### Comparison of density and mean nearest-neighbour distance across crystals that contain boron

For 14 crystals that contain boron, the density and mean nearest-neighbour distance were calculated with optB88-vdW in CP2K. The results follow. Mean atomic mass is determined by the formula and was not calculated.

```
crystal     structure  mean atomic mass (u)  density (g/cm³)  mean nearest-neighbour distance (Å)
AlBAsN             Cm                 31.68              3.7                               1.7922
GaBSbP            R3m                 58.32              5.0                               2.2174
BP          rock salt                 20.89              3.4                               2.1783
AlB7As2N6          Pm                 21.03              2.8                               1.6096
AlBP2            C2/m                 24.93              2.8                               2.0112
LaCd2Ru2B      P4/mmm                 96.11              8.4                               2.4968
Sc3TlB          Pm-3m                 70.01              5.7                               2.5303
CuBC4N4         P-43m                 17.84              1.9                               1.2817
BP              P-6m2                 20.89              2.1                               1.8547
Sc3InB          Pm-3m                 52.10              4.2                               2.5286
InBN2            Cmm2                 38.41              4.4                               1.6055
Al3B5As4N4         Cm                 30.67              3.6                               1.7732
AlB5N6           Amm2                 13.76              2.3                               1.4770
AuBS2          Pmc2_1                 67.97              5.6                               2.0441
```

- Where the mean nearest-neighbour distance is larger, the mean atomic mass is mostly higher too.
- Compare BP (rock salt) and InBN2. The mean nearest-neighbour distance is larger for BP (rock salt) (2.1783 Å) than for InBN2 (1.6055 Å), while the mean atomic mass is lower for BP (rock salt) (20.89 u) than for InBN2 (38.41 u).
- AlBP2 and AuBS2 are close in mean nearest-neighbour distance, at 2.0112 Å and 2.0441 Å, yet well apart in mean atomic mass, at 24.93 u and 67.97 u.
- At the two ends of the range in mean nearest-neighbour distance stand Sc3TlB, with 2.5303 Å, and CuBC4N4, with 1.2817 Å.